Crystals of three elements, calculated density and mean nearest-neighbour distance

This page collects calculated density and mean nearest-neighbour distance for 11 crystals of three elements. The calculations used AM05 in VASP 6.6.1. The mean atomic mass is not a calculated result. It follows from the formula.

```
crystal    structure  density (g/cm³)  mean nearest-neighbour distance (Å)  mean atomic mass (u)
CrMoN2         P-3m1            8.288                                2.049                    44
HfV2C3         P-3m1            8.903                                2.120                    53
LiAgF2      P6_3/mmc            5.792                                2.144                    38
Nb2AlC          R-3m            6.373                                2.351                    56
Ga3AsP2         P3m1            4.566                                2.369                    58
SiGe4Sn3       P-43m            5.213                                2.529                    84
Mo2Si3Ge        Amm2            7.110                                2.596                    58
AlAgTe2        I-42d            5.360                                2.670                    98
MgZnSe2       P4/mmm            5.308                                2.684                    62
Sc2Sn2Se5         Cm            5.238                                2.702                    80
Y3Zn2Pd       P4/mmm            6.493                                3.016                    84
```

The mean nearest-neighbour distance ranges from 2.049 Å for CrMoN2 to 3.016 Å for Y3Zn2Pd. Where the mean nearest-neighbour distance is larger, the mean atomic mass is usually higher too. Compare MgZnSe2 (mean nearest-neighbour distance 2.684 Å, mean atomic mass 62 u) with SiGe4Sn3 (mean nearest-neighbour distance 2.529 Å, mean atomic mass 84 u). Here the crystal with the larger mean nearest-neighbour distance has the lower mean atomic mass. AlAgTe2 and MgZnSe2 have nearly the same mean nearest-neighbour distance, 2.670 Å and 2.684 Å. Their mean atomic mass differs clearly: 98 u against 62 u.